# A comparison of electron affinity, minimum direct gap and ionisation energy in films that contain cadmium

In the following table, 14 films that contain cadmium are compared by their electron affinity, minimum direct gap and ionisation energy. These values come from calculations with r2SCAN in VASP. Before these calculations, the crystal structures were relaxed with PBEsol, which is another method.

| crystal | crystal structure | film | electron affinity (eV) | minimum direct gap (eV) | ionisation energy (eV) |
|---|---|---|---|---|---|
| Cd3Se2S(010) | Imm2 | 12.7 Å | 4.4 | 1.71 | 6.08 |
| Zn5Cd3Hg2O10(11-20) | – | 8 Å, Hg at the surface | 4.9 | 1.39 | 6.30 |
| Cd5SeS4(100) | Imm2 | 6.2 Å | 3.9 | 2.13 | 6.04 |
| Cd2HgSe2S(100) | Imm2 | 8.5 Å | 4.4 | 1.44 | 5.89 |
| CdO(11-20) | wurtzite | 3.6 Å | 4.6 | 1.65 | 6.21 |
| CdSb(001) | Pbca | 4.3 Å | 3.4 | 1.41 | 4.57 |
| Cd2As2O7(110) | – | 11 Å, O at the surface | 5.0 | 2.82 | 7.61 |
| MgCd3S4(010) | P2_1/m | 3.8 Å | 4.1 | 1.60 | 5.66 |
| CdSe(110) | zinc blende | 12.9 Å | 4.4 | 1.61 | 5.96 |
| CdPb3Te4(100) | C2/m | 21.9 Å | 3.4 | 0.93 | 4.25 |
| Rb2CdCl4(100) | I4/mmm | 10.4 Å | 2.6 | 4.31 | 6.53 |
| MgCdSe2(110) | I-42d | 17.0 Å | 4.0 | 2.36 | 6.34 |
| CaCd2As2(11-20) | P-3m1 | 8.7 Å | 3.6 | 0.83 | 4.39 |
| CdPbSe2(100) | Pmn2_1 | 8.1 Å | 3.9 | 1.62 | 5.41 |

On the whole, the ionisation energy tends to be higher where the minimum direct gap is larger. CdPbSe2(100) departs from this tendency: its minimum direct gap is larger than that of Zn5Cd3Hg2O10(11-20) (1.62 eV against 1.39 eV), yet its ionisation energy is lower (5.41 eV against 6.30 eV). Although the minimum direct gap of Zn5Cd3Hg2O10(11-20) (1.39 eV) is almost equal to that of CdSb(001) (1.41 eV), the ionisation energy differs clearly: 6.30 eV against 4.57 eV. Looking at the minimum direct gap, the two ends of the range are Rb2CdCl4(100) with 4.31 eV and CaCd2As2(11-20) with 0.83 eV.